### Outward shift of the neighbours and density of states near the Fermi level for a set of point defects in crystals that contain aluminium

For 9 point defects in crystals that contain aluminium, the outward shift of the neighbours and density of states near the Fermi level were calculated with PBEsol, using GPAW, and the results are collected in the following table.

<table>
<tr><th>crystal</th><th>crystal structure</th><th>defect</th><th>mean outward shift of neighbours (Å)</th><th>DOS within 0.4 eV of the Fermi level (states/eV per atom)</th></tr>
<tr><td>Al3Sn</td><td>I4/mmm</td><td>Sn vacancy, cell of 31 atoms</td><td>-0.193</td><td>0.45</td></tr>
<tr><td>AlFe3</td><td>Fm-3m</td><td>Fe-on-Al antisite, cell of 32 atoms</td><td>-0.056</td><td>1.03</td></tr>
<tr><td>Sc2Ta2Al3</td><td>P6/mmm</td><td>Ta-on-Sc antisite, cell of 28 atoms</td><td>-0.032</td><td>0.56</td></tr>
<tr><td>TiAlCo4</td><td>F-43m</td><td>Al vacancy, cell of 23 atoms</td><td>-0.019</td><td>1.27</td></tr>
<tr><td>AlIr3</td><td>Cu3Au type</td><td>Ir-on-Al antisite, cell of 32 atoms</td><td>-0.015</td><td>0.84</td></tr>
<tr><td>Al11Ga</td><td>Amm2</td><td>Ga-on-Al antisite (site 8 of 8), cell of 36 atoms</td><td>0.009</td><td>0.39</td></tr>
<tr><td>Al5CuW2</td><td>P4/mmm</td><td>Al-on-Cu antisite, cell of 32 atoms</td><td>0.023</td><td>0.24</td></tr>
<tr><td>Al2Pt</td><td>antifluorite</td><td>Al-on-Pt antisite, cell of 24 atoms</td><td>0.087</td><td>0.36</td></tr>
<tr><td>Al2Ga2PdGe</td><td>R3m</td><td>Ge-on-Pd antisite, cell of 24 atoms</td><td>0.121</td><td>0.32</td></tr>
</table>

If the crystals are compared pairwise, the one with the higher density of states near the Fermi level mostly has the smaller outward shift of the neighbours. The trend does not hold for the Al vacancy in TiAlCo4 and the Sn vacancy in Al3Sn: although the Al vacancy in TiAlCo4 has the higher density of states near the Fermi level of the two (1.27 states/eV per atom against 0.45 states/eV per atom), its outward shift of the neighbours of -0.019 Å is larger than the -0.193 Å of the Sn vacancy in Al3Sn. The density of states near the Fermi level ranges from 0.24 states/eV per atom for the Al-on-Cu antisite in Al5CuW2 to 1.27 states/eV per atom for the Al vacancy in TiAlCo4.